Calculated maximum zone-centre phonon frequency without LO shift and Fermi velocity of crystals that contain tungsten

This entry covers 9 crystals that contain tungsten. Their maximum zone-centre phonon frequency without LO shift and Fermi velocity were calculated with PBEsol, using the unnamed code. Mean atomic masses are taken from the formulas.

```
crystal          mean atomic mass (u)  max. phonon at Γ, no LO shift (cm⁻¹)  mean Fermi velocity (×10⁵ m/s)
TaNbW2 (P4/mmm)                 160.4                                   242                           7.066
Pt2W (Immm)                     191.3                                   190                           5.708
Nb3W (Fm-3m)                    115.6                                   237                           6.028
PtRuW2 (Pmm2)                   166.0                                   202                           4.319
TiW2 (I4/mmm)                   138.5                                   267                           4.466
MgW (Cmmm)                      104.1                                   291                           4.978
VWC2 (R3m)                       64.7                                   659                           3.951
TaW2 (Fmmm)                     182.9                                   194                           7.976
TaWSiC (P3m1)                   101.2                                   650                           3.312
```

The highest Fermi velocity here is 7.976 ×10⁵ m/s, for TaW2. The lowest is 3.312 ×10⁵ m/s, for TaWSiC. The maximum zone-centre phonon frequency without LO shift tends to fall as the Fermi velocity rises. Some crystals do not follow this. Compare TaNbW2 with Pt2W. The Fermi velocity of TaNbW2 is higher, at 7.066 ×10⁵ m/s versus 5.708 ×10⁵ m/s. Its maximum zone-centre phonon frequency without LO shift, at 242 cm⁻¹ versus 190 cm⁻¹, is higher all the same. One more exception comes from MgW and PtRuW2. Although the Fermi velocity of MgW is higher at 4.978 ×10⁵ m/s, compared with 4.319 ×10⁵ m/s for PtRuW2, the maximum zone-centre phonon frequency without LO shift of MgW is higher at 291 cm⁻¹, compared with 202 cm⁻¹ for PtRuW2.